The following table gives calculated values of the electron affinity, band gap and maximum atomic spin moment for 6 sheets that contain chromium. All calculations were carried out with r2SCAN+rVV10 in VASP. All structures used here had first been relaxed with rev-vdW-DF2.

\begin{tabular}{lrrrr}
\hline
crystal & form & electron affinity (eV) & band gap (eV) & max. spin moment of an atom (μB) \\
\hline
CrSiTe3 & 2 layers & 4.5 & 0.7 & 3.30 \\
CrBr3 & single layer & 4.8 & 2.2 & 3.04 \\
CrPS4 & 2 layers & 4.9 & 1.2 & 2.97 \\
CrCl3 & 2 layers & 4.9 & 2.4 & 2.95 \\
CrBrO & 2 layers & 4.8 & 1.2 & 2.93 \\
CrClO & 2 layers & 5.0 & 1.5 & 2.91 \\
\hline
\end{tabular}

As a tendency, the electron affinity decreased across the table as the maximum atomic spin moment increased. This did not hold for CrPS4 and CrBrO. The maximum atomic spin moment of CrPS4 was larger (2.97 μB against 2.93 μB), while its electron affinity was larger (4.9 eV against 4.8 eV). The values of the maximum atomic spin moment spanned the range between CrClO, with 2.91 μB, and CrSiTe3, with 3.30 μB.